Computed maximum gap near the Fermi level and distance to the site's neighbours for a set of point defects in crystals that contain aluminium

This section reports the maximum gap near the Fermi level and distance to the site's neighbours of 12 point defects in crystals that contain aluminium. The values were calculated with the unnamed plane-wave code, using r2SCAN.

```
crystal       crystal structure                      defect  max. gap near the Fermi level (eV)  mean distance to neighbours (Å)
Y2ScAlN4                   R-3m  Si-doped, cell of 32 atoms                               0.573                             2.54
AlGa2In3N6                 P3m1  Cd-doped, cell of 36 atoms                               0.575                             2.24
Sc2AlN3                  P4/mmm  Se-doped, cell of 48 atoms                               0.648                             2.46
Al4SbAsP2                    Pm  Se-doped, cell of 32 atoms                               0.856                             2.55
Sc4Al2GaInN8               P2/m  Zn-doped, cell of 32 atoms                               1.362                             2.23
AlInAsP                    Pmm2  Si-doped, cell of 32 atoms                               1.376                             2.50
AlInP2                      R3m  Cd-doped, cell of 52 atoms                               1.601                             2.52
AlAgTe2                   I-42d   P-doped, cell of 32 atoms                               1.720                             2.39
Al6GaP7                      Cm  Cd-doped, cell of 42 atoms                               1.829                             2.52
Zn3Al2Se6                    R3  Cd-doped, cell of 44 atoms                               2.346                             2.63
TiAl2O5                    Cmcm   S-doped, cell of 48 atoms                               2.777                             2.25
Na7Al3O8                    P-1  Ga-doped, cell of 36 atoms                               3.440                             1.86
```

No tendency linking the maximum gap near the Fermi level to the distance to the site's neighbours could be identified from these data. Of the crystals listed, Cd-doped Zn3Al2Se6 has the largest distance to the site's neighbours, 2.63 Å, and Ga-doped Na7Al3O8 has the smallest distance to the site's neighbours, 1.86 Å. A mean distance to the site's neighbours of 2.52 Å is obtained for the 4 crystals that contain phosphorus, compared with 2.33 Å for the others.